# Minimum direct gap, surface energy and electron affinity: results for films that contain aluminium

Calculations with PBEsol in Quantum ESPRESSO gave minimum direct gap, surface energy and electron affinity for 10 films that contain aluminium, as tabulated below.

```
crystal	crystal structure	film	minimum direct gap (eV)	surface energy (J/m²)	electron affinity (eV)
ScAlO3(100)	C2/m	12.3 Å	4.446	0.6	2.3
InAlN2(110)	P4/mmm	8.8 Å	1.683	0.7	3.3
MgAlGaO4(11-20)	R3m	4.7 Å	2.824	1.0	3.7
Al2GaSbAs2(11-20)	P3m1	4.1 Å	1.703	0.5	3.8
AlGa2N3(11-20)	P3m1	9.5 Å	1.928	2.1	3.9
Al2GaInP4(010)	Cm	7.9 Å	1.586	0.9	4.3
AlGaIn2O6(11-20)	R-3	5.3 Å	1.584	0.9	4.8
Al2GaP2N(100)	Imm2	5.4 Å	0.415	1.1	4.9
AlAuS3(010)	Cc	11.3 Å	0.732	0.5	5.4
AlGaHgO4(11-20)	R3m	7.8 Å	1.277	0.4	5.5
```

At the top of the electron affinity range is AlGaHgO4(11-20) with 5.5 eV. At the bottom is ScAlO3(100) with 2.3 eV. The table shows a tendency for electron affinity to be smaller where minimum direct gap is larger. An exception: AlGa2N3(11-20) has a minimum direct gap of 1.928 eV against 1.683 eV for InAlN2(110), so the larger value, but an electron affinity of 3.9 eV against 3.3 eV, which is larger.